The table below lists the maximum shift of a host atom and outward shift of the neighbours of 13 barium vacancies, all calculated with MACE-MPA-0 in MACE 0.3.16.

```
crystal	crystal structure	defect	max. shift of a host atom (Å)	mean outward shift of neighbours (Å)
Ba3N	P6_3/mcm	Ba vacancy, cell of 23 atoms	0.38	0.37
Ba4Cu2S3O3	Cm	Ba vacancy (site 4 of 4), cell of 35 atoms	0.83	0.31
BaAl2B2O7	R32	Ba vacancy, cell of 47 atoms	0.13	0.12
BaTe	rock salt	Ba vacancy, cell of 31 atoms	0.11	0.11
Ba2CaMoO6	I4/m	Ba vacancy, cell of 29 atoms	0.27	0.08
BaCd2P2	P-3m1	Ba vacancy, cell of 29 atoms	0.13	0.06
Ba2ScTaO6	P4/mmm	Ba vacancy, cell of 29 atoms	0.15	0.06
Ba2SrTi3O9	Amm2	Ba vacancy, cell of 29 atoms	0.10	0.06
Ba2YCu3O7	Pmmm	Ba vacancy, cell of 25 atoms	0.23	0.03
Ba3Ti2TaO9	P-3m1	Ba vacancy (site 1 of 2), cell of 29 atoms	0.25	0.03
BaI2	P-62m	Ba vacancy (site 1 of 2), cell of 26 atoms	0.13	0.01
BaSr3	Fm-3m	Ba vacancy, cell of 31 atoms	0.16	-0.16
Ba2Sr7	P-3m1	Ba vacancy, cell of 35 atoms	0.20	-0.17
```

The maximum shift of a host atom is largest for the Ba vacancy in Ba4Cu2S3O3, at 0.83 Å, and smallest for the Ba vacancy in Ba2SrTi3O9, at 0.10 Å. If we compare the maximum shift of a host atom with the outward shift of the neighbours, no clear pattern emerges from these crystals.